The table lists the ionisation energy, electron affinity and minimum direct gap of 8 films with (0001) faces, calculated with PBE+D3(BJ) in Quantum ESPRESSO. The geometries come from an earlier relaxation with PBEsol.

```
crystal	crystal structure	film	ionisation energy (eV)	electron affinity (eV)	minimum direct gap (eV)
SiO2(0001)	P3_121	9.1 Å	8.4	4.7	3.7
GeO2(0001)	P3_221	5.7 Å	8.1	6.2	2.0
Al2O3(0001)	R-3c	13.0 Å	6.5	1.7	4.9
Si3N4(0001)	P6_3/m	7.3 Å	5.8	3.8	2.0
In2O3(0001)	R-3c	4.8 Å	5.6	4.3	1.3
Bi(0001)	R-3m	3.9 Å	4.6	4.1	0.5
CaMg2Sb2(0001)	P-3m1	22.4 Å	3.8	2.8	1.7
C(0001)	P6_3/mmc	10.4 Å, H-capped	3.3	0.9	2.4
```

- Highest value of electron affinity: GeO2(0001), 6.2 eV. Lowest value: C(0001), 0.9 eV.
- In most cases, a crystal whose electron affinity is larger also has a higher ionisation energy.
- Compare Bi(0001) with Al2O3(0001): the electron affinity is 4.1 eV and 1.7 eV, so Bi(0001) has the larger electron affinity. The ionisation energy of Bi(0001) (4.6 eV) is nevertheless lower than that of Al2O3(0001) (6.5 eV).